# Calculated outward shift of the neighbours, maximum shift of a host atom and maximum gap near the Fermi level of point defects in crystals that contain tellurium

Calculations with r2SCAN, run in VASP, provide the outward shift of the neighbours, maximum shift of a host atom and maximum gap near the Fermi level of the 12 point defects in crystals that contain tellurium listed below.

| crystal | crystal structure | defect | mean outward shift of neighbours (Å) | max. shift of a host atom (Å) | max. gap near the Fermi level (eV) |
|---|---|---|---|---|---|
| Al8Te4SeS3 | – | Se-on-Te antisite (site 1 of 2), sheet, cell of 32 atoms | -0.060 | 0.1 | 1.722 |
| Zn6TeSe3S2 | P3m1 | S-on-Se antisite (site 1 of 3), cell of 36 atoms | -0.087 | 0.1 | 0.803 |
| Ge2TeSe | Cm | Te-on-Se antisite (site 2 of 3), cell of 36 atoms | 0.061 | 0.1 | 0.372 |
| ZnCd3Te4 | P-43m | Cd-on-Zn antisite, cell of 32 atoms | 0.156 | 0.2 | 1.278 |
| Zn2CdTe3 | P3m1 | Cd-on-Zn antisite (site 1 of 2), cell of 24 atoms | 0.131 | 0.2 | 1.373 |
| CdPbTeSe | R3m | Cd vacancy, cell of 27 atoms | 0.127 | 0.2 | 0.668 |
| Zn4Te2SeS | P-42m | Te-on-S antisite, cell of 32 atoms | 0.235 | 0.2 | 1.561 |
| MgZn2Te3 | Imm2 | Mg vacancy, cell of 29 atoms | -0.185 | 0.3 | 2.064 |
| ZnTe | zinc blende | Te-on-Zn antisite, cell of 32 atoms | 0.314 | 0.4 | 1.168 |
| ZnCd2TeSe2 | P3m1 | Zn-on-Te antisite, cell of 24 atoms | 0.046 | 0.4 | 0.912 |
| Cd3TeSeS | P3m1 | S vacancy, cell of 23 atoms | -0.216 | 1.0 | 0.647 |
| MgZn2TeSe2 | Cmc2_1 | Te vacancy, cell of 23 atoms | -0.086 | 1.2 | 1.660 |

Among the crystals in the table, the Te-on-Zn antisite in ZnTe has the largest outward shift of the neighbours, at 0.314 Å, while the S vacancy in Cd3TeSeS has the smallest, at -0.216 Å. The values of the outward shift of the neighbours and the maximum shift of a host atom vary independently of each other in this table, as far as can be seen. A similar outward shift of the neighbours does not imply a similar maximum shift of a host atom: the S-on-Se antisite in Zn6TeSe3S2 and the Te vacancy in MgZn2TeSe2 have outward shifts of the neighbours of -0.087 Å and -0.086 Å but maximum shifts of a host atom of 0.1 Å and 1.2 Å.